Below, the band gaps of 7 crystals of space group I-4m2 that contain nitrogen are shown. These values were obtained from HSE06 calculations in the unnamed plane-wave code. Relaxation of the structures was done beforehand, with PBEsol. The mean atomic mass was not calculated here. It is given by the chemical formula alone.

```
crystal     mean atomic mass (u)  band gap (eV)
Ga3Sb2N                       78            0.0
YGa2Sb2N5                     54            0.0
AlGa2In2N5                    47            2.0
YSc2InN4                      44            1.8
Y2AlGa2N5                     41            2.1
YSc2Ga2N5                     39            3.0
Sc2AlGa2N5                    33            3.5
```

A mean band gap of 2.8 eV is obtained for the 3 crystals that contain scandium. The remaining crystals give 1.0 eV. On the whole, the band gap is smaller in crystals whose mean atomic mass is higher. The trend is not without exceptions. One exception is AlGa2In2N5 compared with YSc2InN4: AlGa2In2N5 has the higher mean atomic mass of the two (47 u against 44 u), yet its band gap is larger (2.0 eV against 1.8 eV).